Tabulated are calculated mean nearest-neighbour distance and band gap (r2SCAN+D3(BJ), GPAW) for 8 crystals of space group Cm. The mean atomic mass is not a calculated result but follows from the formula.

```
crystal     mean nearest-neighbour distance (Å)  mean atomic mass (u)  band gap (eV)
In5BiSe9                                   2.69                   100            1.0
Zr2TiSe5S                                  2.58                    73            0.3
In5BiS9                                    2.55                    71            1.5
GaTe                                       2.54                    99            0.6
HfTiVTe2S4                                 2.48                    73            0.0
ReWS4                                      2.38                    83            0.0
ReWMoS6                                    2.38                    73            0.0
B2PN                                       1.61                    17            0.0
```

Crystals with a larger band gap mostly have a larger mean nearest-neighbour distance as well. An exception is In5BiS9: its band gap is larger than that of In5BiSe9 (1.5 eV against 1.0 eV), yet its mean nearest-neighbour distance is smaller (2.55 Å against 2.69 Å).